Here we collect 10 tin vacancies. For each, the defect formation energy, maximum shift of a host atom and outward shift of the neighbours were calculated with MACE-MPA-0, using MACE.

```
crystal   crystal structure                                      defect  defect formation energy (eV)  max. shift of a host atom (Å)  mean outward shift of neighbours (Å)
SiSn3O8                Immm  Sn vacancy (site 2 of 2), cell of 35 atoms                           9.9                          0.177                                 0.048
Si4SnC5                 R3m                Sn vacancy, cell of 39 atoms                           2.7                          0.185                                -0.108
Si4Sn                    Cm  Sn vacancy (site 1 of 2), cell of 29 atoms                           2.6                          0.641                                -0.384
YAuSn                P6_3mc                Sn vacancy, cell of 35 atoms                           2.2                          0.271                                -0.103
Si3Sn                    C2                Sn vacancy, cell of 31 atoms                           2.1                          1.921                                -0.733
SiGe3Sn2               P3m1  Sn vacancy (site 1 of 4), cell of 35 atoms                           1.8                          0.521                                -0.469
Ge3Sn                  Fmm2                Sn vacancy, cell of 31 atoms                           1.5                          0.537                                -0.323
Si2Ge3Sn              I-4m2                Sn vacancy, cell of 29 atoms                           0.9                          0.571                                -0.487
AlAg6Sn                Pmm2                Sn vacancy, cell of 31 atoms                           0.9                          0.096                                -0.074
LaSn3            Cu3Au type                Sn vacancy, cell of 31 atoms                           0.0                          0.099                                -0.057
```

Knowing the maximum shift of a host atom of a crystal here tells us little about its defect formation energy.